Computed values of the formation energies are given for 11 crystals of space group Pmmn that contain nitrogen. We used PBEsol within GPAW 26.7.0. We list the mean atomic mass for reference. It derives from the formula, not from the calculations.

| crystal | formation energy (eV/atom) | mean atomic mass (u) |
|---|---|---|
| Hf2CN | -1.5062 | 96 |
| HfMoN2 | -1.2058 | 76 |
| HfNbN2 | -1.5935 | 75 |
| ZrHfN2 | -1.8907 | 74 |
| Zr2CN | -1.4991 | 52 |
| ScInN2 | -0.9234 | 47 |
| ZrTiN2 | -1.8867 | 42 |
| YAlN2 | -1.3850 | 36 |
| Al2RuN3 | -0.6475 | 33 |
| Ti2CN | -1.4406 | 30 |
| ScAlN2 | -1.6268 | 25 |

We find no clear trend between the formation energy and the mean atomic mass. With formation energies of -1.8907 eV/atom and -1.8867 eV/atom, ZrHfN2 and ZrTiN2 are almost equal in formation energy. Their mean atomic masses, 74 u and 42 u, are well apart.